Calculated minimum direct gap, formation energy and mean nearest-neighbour distance of crystals that contain oxygen

For 10 crystals that contain oxygen, the minimum direct gap, formation energy and mean nearest-neighbour distance were calculated with r2SCAN using the unnamed plane-wave code. The results are given in the table.

\begin{tabular}{lrrr}
\hline
crystal & minimum direct gap (eV) & formation energy (eV/atom) & mean nearest-neighbour distance (Å) \\
\hline
BaGaBO3F2 (P-62c) & 6.3 & -3.057 & 1.7650 \\
Mg2V2O7 (C2/m) & 3.1 & -2.769 & 1.7735 \\
TaNbO5 (I4mm) & 1.8 & -2.816 & 1.9045 \\
ScGa2InO6 (R3) & 3.6 & -2.422 & 1.9731 \\
LuGaO3 (R3) & 3.8 & -2.803 & 2.0094 \\
MgZn2Sn3O6 (P3m1) & 1.0 & -1.446 & 2.0536 \\
Y2GaInO6 (P-6m2) & 3.2 & -2.908 & 2.0599 \\
NaTaO3 (Amm2) & 3.7 & -2.873 & 2.0659 \\
Na12CuAgAu2O8 (Amm2) & 1.8 & -1.188 & 2.1194 \\
MgCd7O8 (P3m1) & 0.3 & -1.364 & 2.1483 \\
\hline
\end{tabular}

Among the listed crystals, the minimum direct gap is largest for BaGaBO3F2 (6.3 eV) and smallest for MgCd7O8 (0.3 eV). A larger minimum direct gap is mostly accompanied by a lower formation energy in this table. Although the minimum direct gap of ScGa2InO6 (3.6 eV) is larger than that of TaNbO5 (1.8 eV), the formation energy of ScGa2InO6 (-2.422 eV/atom) is higher than that of TaNbO5 (-2.816 eV/atom).